This entry records the band gaps of 11 crystals that contain hafnium. The values came from HSE06 calculations run in VASP 6.6.1. Structures used here came from an earlier relaxation with r2SCAN. Unlike the other columns, the mean atomic mass followed directly from the formula.

| crystal | structure | mean atomic mass (u) | band gap (eV) |
|---|---|---|---|
| HfTi2NbO8 | Imm2 | 41.3 | 0.0 |
| HfVF6 | Fm-3m | 42.9 | 3.8 |
| Zr2HfSiO8 | Pm | 43.1 | 4.5 |
| HfTi2SnO8 | Imm2 | 43.4 | 3.4 |
| Sr2HfTiO6 | I4/m | 49.8 | 4.2 |
| ZrHfO4 | P4/mmm | 55.6 | 5.0 |
| Hf2TaVO8 | Cmm2 | 59.7 | 2.8 |
| BaSrHf2O6 | Cmcm | 67.8 | 5.4 |
| HfO2 | Pca2_1 | 70.2 | 6.0 |
| HfTiPb2O6 | P4mm | 73.7 | 3.6 |
| ZrHf3Se8 | P1 | 104.9 | 1.4 |

Across these crystals, the band gap showed no clear dependence on the mean atomic mass. The largest band gap in the table was found for HfO2, at 6.0 eV. The smallest band gap was that of HfTi2NbO8, at 0.0 eV.